### The minimum optical phonon frequency, maximum zone-centre phonon frequency without LO shift and volume per atom of crystals of two elements

For this report, the minimum optical phonon frequency, maximum zone-centre phonon frequency without LO shift and volume per atom of 12 crystals of two elements were calculated with r2SCAN using GPAW 26.7.0, and the results are collected in the following table. The mean atomic mass in the table is not a result of the calculations, since it follows directly from the chemical formula.

```
crystal,structure,min. optical phonon at Γ (cm⁻¹),"max. phonon at Γ, no LO shift (cm⁻¹)",volume per atom (Å³),mean atomic mass (u)
NiRu,P4/mmm,183.90,237,12.10,80
ZrCo2,cubic Laves,111.08,317,13.40,70
RuP2,Pnnm,196.25,505,14.62,54
WGe,WC type,223.13,273,15.88,128
Al2Rh,P4/mmm,181.17,362,16.82,52
CaRh2,cubic Laves,90.00,257,17.81,82
CaGa2,cubic Laves,97.97,225,20.50,60
Zn2Sn,antifluorite,108.16,142,21.32,83
SiGe,Pmma,107.79,486,21.47,50
LiHg3,Cu3Au type,29.26,171,22.04,152
LaAl6,Pm-3m,-75.47,590,31.39,43
BaS,NiAs type,50.49,234,33.53,85
```

- The minimum optical phonon frequency and the volume per atom appear to be inversely linked, since a higher minimum optical phonon frequency generally comes with a smaller volume per atom in this set.
- Not all crystals fit this pattern, as the case of WGe and NiRu shows: the minimum optical phonon frequency of WGe is higher (223.13 cm⁻¹ against 183.90 cm⁻¹), while its volume per atom is larger (15.88 Å³ against 12.10 Å³).
- The two ends of the range of volume per atom are BaS, with the largest volume per atom of 33.53 Å³, and NiRu, with the smallest volume per atom of 12.10 Å³.

Following the usual convention, imaginary phonon frequencies are listed in the table as negative values, and any such value shows that the structure is unstable in this form.